For 6 crystals of space group Pm-3 that contain lead, we calculated the density, lattice parameter a and formation energy using PET-OMat-S as implemented in UPET, and the results are collected here. Unlike the other columns, the mean atomic mass follows from the composition.

| crystal | density (g/cm³) | mean atomic mass (u) | a (Å) | formation energy (eV/atom) |
|---|---|---|---|---|
| V6GaPb | 8.140 | 72.8 | 4.9164 | 0.0430 |
| Nb6SiPb | 9.045 | 99.1 | 5.2600 | −0.0949 |
| Cr6GaPb | 9.170 | 73.6 | 4.7421 | 0.3473 |
| Nb6SnPb | 9.546 | 110.4 | 5.3561 | −0.0347 |
| Ta6GaPb | 15.304 | 170.3 | 5.2878 | 0.1215 |
| Ta6SnPb | 15.354 | 176.5 | 5.3446 | 0.1225 |

As a general tendency, the mean atomic mass is higher in crystals whose density is higher. The trend does not hold for Cr6GaPb and Nb6SiPb. Although Cr6GaPb has the higher density (9.170 g/cm³ versus 9.045 g/cm³), its mean atomic mass of 73.6 u is lower than the 99.1 u of Nb6SiPb.